Crystals of space group Imma: formation energy and maximum zone-centre phonon frequency without LO shift

The following 13 crystals of space group Imma were calculated with SevenNet-0 in SevenNet, and the table gives their formation energy and maximum zone-centre phonon frequency without LO shift.

| crystal | formation energy (eV/atom) | max. phonon at Γ, no LO shift (cm⁻¹) |
|---|---|---|
| PdSnS2 | −0.4023 | 332 |
| HfVW | −0.1841 | 150 |
| BaHfTi2O7 | −3.0740 | 934 |
| SrPtRu | −0.2770 | 199 |
| TiTaAl4 | −0.4090 | 290 |
| BaTi2SnO7 | −2.5552 | 979 |
| SrCuPt | −0.5227 | 182 |
| SrPbO3 | −1.7574 | 567 |
| AlInO3 | −2.2231 | 677 |
| YAlS3 | −1.4300 | 390 |
| TiMnCo | −0.3227 | 356 |
| YAlO3 | −3.3235 | 735 |
| HfCrW | −0.2383 | 201 |

A higher maximum zone-centre phonon frequency without LO shift mostly goes with a lower formation energy in this set. A counterexample is TiMnCo against SrCuPt: its maximum zone-centre phonon frequency without LO shift is higher (356 cm⁻¹ against 182 cm⁻¹), but its formation energy of −0.3227 eV/atom is higher than the −0.5227 eV/atom of SrCuPt.

A further exception is BaTi2SnO7. Its maximum zone-centre phonon frequency without LO shift is higher than that of YAlO3 (979 cm⁻¹ against 735 cm⁻¹), yet its formation energy is higher (−2.5552 eV/atom against −3.3235 eV/atom). Splitting the table by whether the crystals contain oxygen gives mean maximum zone-centre phonon frequencies without LO shift of 778 cm⁻¹ for those 5 crystals and 262 cm⁻¹ for the others.